Record of volume per atom and lattice parameter b for crystals of space group P2_1/m

Below: volume per atom and lattice parameter b for 9 crystals of space group P2_1/m, as calculated with CHGNet 0.3.0+D3(BJ) in the chgnet package. The mean atomic mass was added from the formula and did not come from the calculations.

| crystal | volume per atom (Å³) | b (Å) | mean atomic mass (u) |
|---|---|---|---|
| BiSbTe3 | 32.6 | 4.3383 | 142.7 |
| HfS3 | 19.5 | 3.6008 | 68.7 |
| ZrHfS4 | 19.7 | 3.6377 | 66.3 |
| Ta2O5 | 12.2 | 3.7986 | 63.1 |
| ZrHfO4 | 11.3 | 3.5968 | 55.6 |
| TaNbO5 | 14.2 | 3.8818 | 50.6 |
| ZrS3 | 20.0 | 3.6323 | 46.9 |
| TiS3 | 17.7 | 3.3934 | 36.0 |
| Si2GeN4 | 11.1 | 2.9746 | 26.4 |

The largest lattice parameter b in the table was found for BiSbTe3, at 4.3383 Å. The smallest lattice parameter b was that of Si2GeN4, at 2.9746 Å. A higher mean atomic mass tended to go with a larger lattice parameter b in this table.

Against this tendency, the lattice parameter b of HfS3 (3.6008 Å) was smaller than that of TaNbO5 (3.8818 Å), even though HfS3 had the higher mean atomic mass (68.7 u against 50.6 u). The series TiS3 3.3934 Å, ZrS3 3.6323 Å, HfS3 3.6008 Å showed no steady rise or fall of the lattice parameter b down the group.